Crystals of space group R3m that contain arsenic: band gaps

The table below lists the band gaps of 6 crystals of space group R3m that contain arsenic, calculated with TPSS in VASP. Before these calculations were made, the crystal structures had been relaxed with a different method, PBEsol. The column for the mean atomic mass requires no calculation, as it is given by the formula of each crystal.

| crystal | band gap (eV) | mean atomic mass (u) |
|---|---|---|
| Al3In2SbAs4 | 0.549 | 73 |
| ZnCdAsCl | 0.000 | 72 |
| Al5As2P3 | 1.320 | 38 |
| GaInAs2 | 0.000 | 84 |
| GaAl3As4 | 1.381 | 56 |
| Ga2SbAs | 0.000 | 84 |

If we separate out the 3 crystals that contain aluminium, their mean band gap comes to 1.083 eV, compared with 0.000 eV for the others. In most cases, a crystal with a higher mean atomic mass has a smaller band gap, though this should be read as a tendency rather than a strict rule. Looking closely, Al3In2SbAs4 and ZnCdAsCl do not fit the pattern. The mean atomic mass is 73 u for Al3In2SbAs4 and 72 u for ZnCdAsCl, while the band gap is 0.549 eV for Al3In2SbAs4 and 0.000 eV for ZnCdAsCl, so the band gap of Al3In2SbAs4 is larger.